Ruthenium-doped crystals: maximum atomic spin moment, maximum gap near the Fermi level and distance to the site's neighbours

Calculations with HSE06 in the unnamed code gave maximum atomic spin moment, maximum gap near the Fermi level and distance to the site's neighbours for 9 ruthenium-doped crystals, as tabulated below.

```
crystal    crystal structure                      defect  max. spin moment of an atom (μB)  max. gap near the Fermi level (eV)  mean distance to neighbours (Å)
LiLa2FeO6                R-3  Ru-doped, cell of 40 atoms                              2.72                               2.361                            1.923
LiNbO3                   R-3  Ru-doped, cell of 40 atoms                              1.72                               3.134                            1.951
KNbO3                   Amm2  Ru-doped, cell of 40 atoms                              1.58                               2.638                            1.974
SnO2                P4_2/mnm  Ru-doped, cell of 24 atoms                              1.37                               2.440                            1.997
Al2O3                   R-3c  Ru-doped, cell of 70 atoms                              0.71                               2.623                            2.017
Ta3N5                   Cmcm  Ru-doped, cell of 48 atoms                              1.66                               1.437                            2.051
ZrO2                  P2_1/c  Ru-doped, cell of 24 atoms                              1.28                               2.143                            2.142
Cu2ZnSnS4                I-4  Ru-doped, cell of 40 atoms                              1.29                               0.923                            2.332
CuInS2                 I-42d  Ru-doped, cell of 40 atoms                              2.07                               0.952                            2.423
```

The largest distance to the site's neighbours in the table belongs to Ru-doped CuInS2 at 2.423 Å, the smallest to Ru-doped LiLa2FeO6 at 1.923 Å. Distance to the site's neighbours and maximum gap near the Fermi level tend to move in opposite directions: where distance to the site's neighbours is larger, maximum gap near the Fermi level is usually smaller.

Compare Ru-doped KNbO3 and Ru-doped LiLa2FeO6: Ru-doped KNbO3 has the larger distance to the site's neighbours (1.974 Å, 1.923 Å), yet its maximum gap near the Fermi level of 2.638 eV is larger than that of Ru-doped LiLa2FeO6, 2.361 eV. The 6 crystals that contain oxygen have a mean distance to the site's neighbours of 2.001 Å. The others average 2.269 Å.